Calculated ionisation energy, electron affinity and band gap of films with (110) faces

Calculations with LDA in GPAW 26.7.0 were carried out for 12 films with (110) faces. The table gives the resulting ionisation energy, electron affinity and band gap. The atomic positions and cell parameters were fixed at the result of a preceding relaxation with r2SCAN.

```
crystal       crystal structure                     film  ionisation energy (eV)  electron affinity (eV)  band gap (eV)
C(110)                  diamond         18.9 Å, H-capped                   3.155                   1.129           2.03
TiRhAs(110)        half-Heusler                    4.1 Å                   4.459                   4.222           0.24
Pb2TeSe(110)               P4mm                    9.5 Å                   4.893                   4.337           0.56
AlAs(110)                     –  12 Å, As at the surface                   5.392                   4.372           1.02
Al3As2P(110)                  –   12 Å, P at the surface                   5.436                   4.428           1.01
RbBr(110)             rock salt                    7.4 Å                   5.489                   2.131           3.36
BAs(110)            zinc blende                    6.8 Å                   5.501                   5.090           0.41
ZnO(110)            zinc blende                    9.7 Å                   6.263                   5.147           1.12
AgGaS2(110)               I-42d                    4.1 Å                   6.521                   4.117           2.40
NbBiO4(110)              Cmc2_1                   11.3 Å                   6.783                   4.337           2.45
YPO4(110)              I4_1/amd                   12.2 Å                   7.637                   2.893           4.74
SiO2(110)                rutile                   14.8 Å                   8.180                   4.225           3.95
```

The highest ionisation energy in the table belongs to SiO2(110) (8.180 eV), the lowest to C(110) (3.155 eV). As a rule, the crystals whose band gap is larger are also those whose ionisation energy is higher. The tendency is not without exceptions. The tendency does not hold for C(110) and BAs(110): with 2.03 eV the band gap of C(110) is larger than the 0.41 eV of BAs(110), while the ionisation energy of C(110), 3.155 eV, is lower than that of BAs(110), 5.501 eV. The mean ionisation energy is 7.216 eV for the 4 crystals that contain oxygen and 5.106 eV for all other crystals in the table.